### Worked example: band gap, surface energy, electron affinity and mean nearest-neighbour distance of films with (11-20) faces

The band gap, surface energy, electron affinity and mean nearest-neighbour distance of 11 films with (11-20) faces were calculated with r2SCAN in the unnamed code, and the results are collected in the following table.

| crystal | crystal structure | film | band gap (eV) | surface energy (J/m²) | electron affinity (eV) | mean nearest-neighbour distance (Å) |
|---|---|---|---|---|---|---|
| MgZnO2(11-20) | P3m1 | 6.6 Å | 2.7 | 1.338 | 3.158 | 1.9042 |
| LaYO3(11-20) | P-3m1 | 7.5 Å | 3.3 | 1.172 | 1.026 | 2.2405 |
| Al2GaAs2P(11-20) | P3m1 | 4.0 Å | 2.3 | 0.681 | 3.611 | 2.3403 |
| CdS(11-20) | wurtzite | 6.3 Å | 2.4 | 0.459 | 3.875 | 2.4834 |
| GaInSb2(11-20) | R3m | 9.1 Å | 0.9 | 0.450 | 3.905 | 2.6944 |
| MnZn4Se5(11-20) | R3m | 8.2 Å | 1.7 | 0.422 | 3.840 | 2.4114 |
| Zn2BeTeSe2(11-20) | P3m1 | 9.9 Å | 2.5 | 0.418 | 3.370 | 2.3374 |
| GaInSbAs(11-20) | R3m | 8.8 Å | 1.1 | 0.367 | 3.900 | 2.5691 |
| CsCd4As3(11-20) | R-3m | 4.5 Å | 1.4 | 0.361 | 2.425 | 2.7308 |
| Zn4HgTe2Se3(11-20) | R3m | 6.2 Å | 1.9 | 0.266 | 3.733 | 2.4870 |
| Hg5Te2S3(11-20) | R3m | 8.8 Å | 1.1 | 0.085 | 4.313 | 2.5373 |

There is a general tendency for the band gap to be smaller in crystals whose mean nearest-neighbour distance is larger, even if not every pair follows it. One exception is CsCd4As3(11-20) compared with GaInSbAs(11-20). Its mean nearest-neighbour distance of 2.7308 Å exceeds the 2.5691 Å of GaInSbAs(11-20), while its band gap of 1.4 eV is larger than the 1.1 eV of GaInSbAs(11-20). The mean nearest-neighbour distance is largest for CsCd4As3(11-20), at 2.7308 Å, and smallest for MgZnO2(11-20), at 1.9042 Å.